We used the unnamed code with PBE+D3(BJ) to calculate the elastic constant C33 and lattice parameter c of 7 crystals of space group P4/mmm. The table shows the values.

| crystal | C33 (GPa) | c (Å) |
|---|---|---|
| ScAgO2 | 88.54 | 3.450 |
| GaAgO2 | 104.59 | 3.581 |
| CuCl2 | 15.79 | 3.733 |
| CuBr2 | 18.65 | 3.867 |
| Sr2ZrHfO6 | 339.23 | 4.138 |
| CuI2 | 16.38 | 4.168 |
| Ba2ZrHfO6 | 316.53 | 4.193 |

- Sr2ZrHfO6 has the highest elastic constant C33, at 339.23 GPa, and CuCl2 the lowest, at 15.79 GPa.
- The lattice parameter c shows no clear trend with the elastic constant C33.
- The 4 crystals that contain oxygen have a mean elastic constant C33 of 212.22 GPa. The others have a mean of 16.94 GPa.